**Comparison of crystals of three elements by volume per atom and minimum optical phonon frequency**

The table lists the volume per atom and minimum optical phonon frequency of 11 crystals of three elements, calculated with PBEsol in VASP. The mean atomic mass is not a calculated result but follows directly from the chemical formula.

| crystal | structure | mean atomic mass (u) | volume per atom (Å³) | min. optical phonon at Γ (cm⁻¹) |
|---|---|---|---|---|
| ScInN2 | P4/mmm | 46.9 | 11.940 | 150 |
| Li2CdSn | Heusler | 61.2 | 18.086 | 82 |
| Li2ZrO3 | C2/c | 25.5 | 9.997 | 106 |
| AlMoN2 | P4/mmm | 37.7 | 9.370 | 195 |
| GaPt5P | P4/mmm | 153.7 | 14.873 | 62 |
| Cu2AgIr | P3m1 | 106.8 | 13.539 | 55 |
| CsZn4P3 | P4/mmm | 60.9 | 20.688 | 49 |
| MnAu2Sn | Heusler | 141.9 | 17.933 | 80 |
| BaSrO2 | P4/mmm | 64.2 | 19.228 | -84 |
| MgZn2Te3 | P-3m1 | 89.6 | 23.789 | -36 |
| KCuO2 | Cmcm | 33.7 | 17.325 | 89 |

AlMoN2 has the highest minimum optical phonon frequency in the table, at 195 cm⁻¹, and BaSrO2 the lowest, at -84 cm⁻¹. The minimum optical phonon frequency broadly decreases as the volume per atom increases across the table. Compared with Cu2AgIr, Li2CdSn has a larger volume per atom (18.086 Å³ against 13.539 Å³) but a higher minimum optical phonon frequency (82 cm⁻¹ against 55 cm⁻¹), contrary to the trend. A negative number among the tabulated phonon frequencies stands for an imaginary mode. Such a mode signals that this form of the structure is not stable.